Densities of states near the Fermi level of crystals of space group P4mm

Values of densities of states near the Fermi level for 6 crystals of space group P4mm. They were calculated in FLEUR MaX-R8.1 with PBEsol. Before these calculations, all structures had been relaxed with PBE. The mean atomic mass is not a calculated result. It follows from the formula.

| crystal | mean atomic mass (u) | DOS within 0.2 eV of the Fermi level (states/eV per atom) |
|---|---|---|
| TiCo2Pd | 68.04 | 1.14 |
| MnFe4Ni3Pt2 | 84.46 | 0.82 |
| Ti3CoRuMo | 66.59 | 0.78 |
| Cd3CoAgAu3 | 136.87 | 0.57 |
| CaZrIn3Sn3 | 103.99 | 0.50 |
| ZrHfIr6B | 159.32 | 0.39 |

The density of states near the Fermi level mostly runs against the mean atomic mass. A higher mean atomic mass tends to mean a lower density of states near the Fermi level. Compare TiCo2Pd with Ti3CoRuMo. TiCo2Pd has the higher mean atomic mass (68.04 u against 66.59 u), but its density of states near the Fermi level is higher (1.14 states/eV per atom against 0.78 states/eV per atom).